### Computed values of density of states near the Fermi level and distance to the site's neighbours for point defects in crystals that contain zinc

The table below lists the density of states near the Fermi level and distance to the site's neighbours of 8 point defects in crystals that contain zinc, as calculated with PBEsol in VASP 6.6.1.

<table>
<tr><th>crystal</th><th>crystal structure</th><th>defect</th><th>DOS within 0.4 eV of the Fermi level (states/eV per atom)</th><th>mean distance to neighbours (Å)</th></tr>
<tr><td>ZnAl2Ga2Pt</td><td>R3m</td><td>12.5% Cd</td><td>0.321</td><td>2.644</td></tr>
<tr><td>ZnAlPt6</td><td>P4/mmm</td><td>Ge-doped, cell of 32 atoms</td><td>0.664</td><td>2.753</td></tr>
<tr><td>NaZn4As3</td><td>R-3m</td><td>25% Li</td><td>0.291</td><td>2.535</td></tr>
<tr><td>ZrZnNi4</td><td>F-43m</td><td>Nb-doped, cell of 24 atoms</td><td>0.728</td><td>2.765</td></tr>
<tr><td>ZnAuP3</td><td>C2/m</td><td>16.7% Al</td><td>0.268</td><td>2.633</td></tr>
<tr><td>ZnPd6Pb</td><td>P4/mmm</td><td>Cd-doped, cell of 32 atoms</td><td>0.826</td><td>2.801</td></tr>
<tr><td>Zn2C</td><td>rutile</td><td>Pt-doped, cell of 24 atoms</td><td>0.155</td><td>2.105</td></tr>
<tr><td>HfZn2</td><td>cubic Laves</td><td>Zr-doped, cell of 24 atoms</td><td>0.912</td><td>3.040</td></tr>
</table>

The distance to the site's neighbours is largest for Zr-doped HfZn2, with 3.040 Å, and smallest for Pt-doped Zn2C, with 2.105 Å. A higher density of states near the Fermi level is usually accompanied by a larger distance to the site's neighbours in this table. An exception is NaZn4As3 with 25% Li compared with ZnAuP3 with 16.7% Al. Its density of states near the Fermi level is higher: 0.291 states/eV per atom versus 0.268 states/eV per atom. Its distance to the site's neighbours is smaller: 2.535 Å versus 2.633 Å.